The minimum direct gaps shown for these 14 crystals that contain germanium come from HSEsol calculations run in VASP 6.6.1. The crystal structures were relaxed with LDA beforehand. Mean atomic masses come from the chemical formulas, not from the calculations.

```
crystal    structure  minimum direct gap (eV)  mean atomic mass (u)
Zr2SiGeO8        I-4                     6.18                  34.3
Si3Ge           P3m1                     1.36                  39.2
TiGeO4          P2_1                     6.09                  30.7
GeTe             R3m                     0.65                 100.1
GeO2        P4_2/mnm                     3.84                  34.9
Si3Ge4Sn       P-43m                     0.78                  61.7
GeO2          P3_121                     5.46                  34.9
Sc2TiGeO6         R3                     2.74                  30.6
SiGe9            R3m                     1.00                  68.2
Si3Ge3Sn2       P3m1                     0.16                  67.4
SiGe2Sn           Cm                     0.69                  73.0
Si4Ge3Sn        Pmm2                     0.57                  56.1
SiGe4           C2/m                     1.45                  63.7
TiSi3Ge4       P-43m                     1.34                  52.8
```

- As a rule, the mean atomic mass is lower where the minimum direct gap is larger, with some exceptions.
- One exception is SiGe9. It has a larger minimum direct gap than Si4Ge3Sn, 1.00 eV against 0.57 eV, but a higher mean atomic mass, 68.2 u against 56.1 u.
- Zr2SiGeO8 and Sc2TiGeO6 form a further exception: Zr2SiGeO8 has the larger minimum direct gap (6.18 eV against 2.74 eV), yet its mean atomic mass is higher than that of Sc2TiGeO6 (34.3 u against 30.6 u).
- A mean minimum direct gap of 4.86 eV holds for the 5 crystals that contain oxygen, and one of 0.89 eV for the others.
- The minimum direct gap ranges from 0.16 eV for Si3Ge3Sn2 to 6.18 eV for Zr2SiGeO8.